**Status of the effective hole mass, minimum direct gap and mean nearest-neighbour distance calculations for crystals that contain indium**

I have now computed effective hole mass, minimum direct gap and mean nearest-neighbour distance for 13 crystals that contain indium with AM05, running VASP, and the results are collected in the following table. I list the mean atomic mass for reference. It comes from the chemical formula, not from the calculations.

```
crystal	mean atomic mass (u)	hole mass (mₑ)	minimum direct gap (eV)	mean nearest-neighbour distance (Å)
InPS4 (I-4)	45.7	0.87	2.53	2.123
Sc2AlIn2N5 (R-3m)	41.7	0.64	1.90	2.217
AlGaInP3 (P3m1)	50.7	0.25	1.14	2.389
Y2ScInN4 (P2/m)	49.2	0.40	0.71	2.329
AlGaIn2N4 (Cm)	47.8	0.25	0.60	1.964
GaInP2 (P-4m2)	61.6	0.17	0.97	2.420
NbInPb2O6 (Amm2)	71.8	0.71	2.91	2.031
YAlInN3 (P3m1)	45.5	0.68	1.91	2.234
ScAlIn2N4 (Cm)	44.7	1.39	1.51	2.009
YSc2In2N5 (R-3m)	47.8	0.41	1.11	2.292
YAlIn2O6 (R3)	44.2	1.98	2.48	2.011
YV2InO8 (I-4)	36.1	2.32	2.00	1.827
AlIn2N3 (P3m1)	49.8	0.17	0.38	2.018
```

For the 3 entries that contain oxygen, I get a mean effective hole mass of 1.67 mₑ. The other crystals give a mean of 0.52 mₑ. I see a general tendency for a larger minimum direct gap to go with a larger effective hole mass. The trend does not hold for NbInPb2O6 and YV2InO8. Although the minimum direct gap of NbInPb2O6 is larger (2.91 eV compared with 2.00 eV), its effective hole mass of 0.71 mₑ is smaller than the 2.32 mₑ of YV2InO8. GaInP2 and AlGaIn2N4 break the tendency as well. In my results GaInP2 has the larger minimum direct gap, 0.97 eV against 0.60 eV for AlGaIn2N4, while its effective hole mass of 0.17 mₑ is smaller than the 0.25 mₑ I obtained for AlGaIn2N4.